Mean nearest-neighbour distance and density across crystals of space group P4/mmm

This section reports the mean nearest-neighbour distance and density of 16 crystals of space group P4/mmm. The values were computed at the r2SCAN+rVV10 level using VASP 6.6.1. The column of mean atomic masses is derived from the formula, not from the calculations.

| crystal | mean atomic mass (u) | mean nearest-neighbour distance (Å) | density (g/cm³) |
|---|---|---|---|
| InNiAu2 | 141.86 | 2.8429 | 14.463 |
| SrMgO2 | 35.98 | 2.3960 | 4.297 |
| ScAlRh2 | 69.44 | 2.6767 | 7.820 |
| GeSnSe2 | 87.32 | 2.8951 | 5.955 |
| HfTaC2 | 95.87 | 2.2639 | 13.642 |
| Ga2PN | 46.11 | 2.3637 | 5.792 |
| IrRu | 146.64 | 2.6917 | 17.609 |
| NbWMo2 | 117.16 | 2.7588 | 12.037 |
| SrTi2PbO6 | 48.65 | 2.1152 | 6.746 |
| SrCuO2 | 45.79 | 2.1147 | 5.808 |
| WMoSi4 | 65.36 | 2.5848 | 8.142 |
| Ge2SeS | 64.07 | 2.7468 | 5.131 |
| Sn2SeS | 87.11 | 2.9401 | 5.680 |
| Pb2SeS | 131.36 | 3.0169 | 7.933 |
| ZnCdO2 | 52.45 | 2.1028 | 7.297 |
| GaInN2 | 53.14 | 2.2278 | 7.903 |

The density and the mean atomic mass tend to increase together. ZnCdO2 and Sn2SeS run against this tendency. ZnCdO2 has the higher density (7.297 g/cm³ against 5.680 g/cm³), yet its mean atomic mass is lower (52.45 u against 87.11 u). The heavier atoms of Sn2SeS would, taken alone, make it denser than ZnCdO2. Its atoms, however, take up more room. The volume per atom is 25.47 Å³ for Sn2SeS and 11.94 Å³ for ZnCdO2. Since density is mean atomic mass over volume per atom, this difference decides the outcome. A mean density of 5.617 g/cm³ is found for the 3 crystals that contain strontium. The rest of the table gives a mean of 9.185 g/cm³. The density ranges from 4.297 g/cm³ for SrMgO2 to 17.609 g/cm³ for IrRu. ScAlRh2 and Pb2SeS have nearly the same density, at 7.820 g/cm³ and 7.933 g/cm³. Their mean atomic masses, however, differ clearly: 69.44 u and 131.36 u.